### Maximum shift of a host atom, defect formation energy and outward shift of the neighbours in hydrogen vacancies in crystals that contain hydrogen, calculated values

We tabulate the maximum shift of a host atom, defect formation energy and outward shift of the neighbours for 8 hydrogen vacancies in crystals that contain hydrogen. Every entry was calculated. The method is PBE, and the program is GPAW.

| crystal | crystal structure | defect | max. shift of a host atom (Å) | defect formation energy (eV) | mean outward shift of neighbours (Å) |
|---|---|---|---|---|---|
| LuH2 | fluorite | H vacancy, cell of 23 atoms | 0.024 | 0.29 | −0.008 |
| BaSrH4 | P4/mmm | H vacancy, cell of 23 atoms | 0.327 | 0.76 | −0.062 |
| AlH3 | Fd-3m | H vacancy, cell of 63 atoms | 0.095 | 1.26 | −0.043 |
| Ba3CaH8 | Pm-3m | H vacancy, cell of 47 atoms | 0.296 | 0.20 | −0.046 |
| Ti4H5 | P-42m | H vacancy (site 2 of 3), cell of 35 atoms | 0.091 | 0.86 | −0.084 |
| NbH2 | fluorite | H vacancy, cell of 23 atoms | 0.025 | −0.01 | −0.025 |
| K2PtH6 | Fm-3m | H vacancy, cell of 35 atoms | 0.032 | 1.35 | 0.021 |
| AlGaH6 | Imma | H vacancy (next to 2 Ga), cell of 31 atoms | 0.070 | 0.58 | 0.006 |

The largest maximum shift of a host atom belongs to the H vacancy in BaSrH4, with 0.327 Å. The smallest belongs to the H vacancy in LuH2, with 0.024 Å. Crystals with a larger outward shift of the neighbours mostly have a smaller maximum shift of a host atom. This is a tendency, not a strict rule. The H vacancy in Ba3CaH8 and the H vacancy in Ti4H5 go against this tendency. The H vacancy in Ba3CaH8 has the larger outward shift of the neighbours, −0.046 Å against −0.084 Å. Yet its maximum shift of a host atom is larger, 0.296 Å against 0.091 Å. All defects here carry no charge. The energies refer to exchange of atoms with the pure elements.